For 10 films with (11-20) faces, the table gives the work function, band gap, mean nearest-neighbour distance and surface energy as LDA calculations in VASP yield them.

```
crystal,crystal structure,film,work function (eV),band gap (eV),mean nearest-neighbour distance (Å),surface energy (J/m²)
InAg2(11-20),R3m,4.5 Å,4.7,0.00,2.73,0.99
HfNbCN(11-20),R3m,4.7 Å,4.0,0.00,2.14,3.47
SrAgAs(11-20),P6_3/mmc,6.7 Å,4.3,0.00,2.71,1.08
MoN(11-20),P6_3/mmc,4.2 Å,4.3,0.00,2.05,2.90
In2CuIrSn2(11-20),R-3m,6.7 Å,4.6,0.00,2.66,0.95
TaMoC2(11-20),P-6m2,7.3 Å,4.4,0.00,2.09,3.49
Al6NiRu(11-20),P-6m2,10.4 Å,4.7,0.00,2.43,1.38
BeSnAs2(11-20),R3m,5.9 Å,5.4,0.00,2.32,0.83
La2NiSi3(11-20),P-6m2,4.0 Å,4.0,0.00,2.45,1.41
MoP(11-20),WC type,9.6 Å,4.8,0.00,2.40,2.85
```

The mean nearest-neighbour distance and the surface energy mostly move in opposite directions in this table. Compare SrAgAs(11-20) with BeSnAs2(11-20): the mean nearest-neighbour distance of SrAgAs(11-20), 2.71 Å, exceeds that of BeSnAs2(11-20), 2.32 Å, yet the surface energy of SrAgAs(11-20), 1.08 J/m², is higher than the 0.83 J/m² of BeSnAs2(11-20).